# Calculated density, formation energy, volume per atom and effective electron mass for crystals of space group Aem2

The table lists the density, formation energy, volume per atom and effective electron mass of 10 crystals of space group Aem2, calculated with PBEsol in VASP.

```
crystal     density (g/cm³)  formation energy (eV/atom)  volume per atom (Å³)  electron mass (mₑ)
In2CdSe4              5.533                       -0.52                 28.21                 0.1
Zn2AlCuTe4            5.529                       -0.34                 27.47                 0.1
ZnIn2Se4              5.471                       -0.55                 26.49                 0.1
ZnCdSiTe4             5.435                       -0.21                 31.26                 0.7
Mg2SiSnN4             4.258                       -0.82                 12.26                 0.2
MgAg2GeS4             4.202                       -0.54                 21.78                 0.2
LiGaTeS               4.037                       -0.74                 24.30                 0.3
MgAg2SiS4             3.902                       -0.66                 21.09                 0.2
Mg4Te2SeS             3.382                       -1.05                 28.44                 0.2
Mg2AlAgS4             2.988                       -1.07                 21.65                 0.2
```

On the whole, the density is higher where the formation energy is higher. The tendency does not hold for ZnCdSiTe4 and In2CdSe4: ZnCdSiTe4 has the higher formation energy, -0.21 eV/atom against -0.52 eV/atom, but a lower density, 5.435 g/cm³ against 5.533 g/cm³. Averaged over the 3 crystals that contain zinc, the formation energy is -0.37 eV/atom, compared with -0.77 eV/atom for the rest. The formation energy ranges from -1.07 eV/atom for Mg2AlAgS4 to -0.21 eV/atom for ZnCdSiTe4.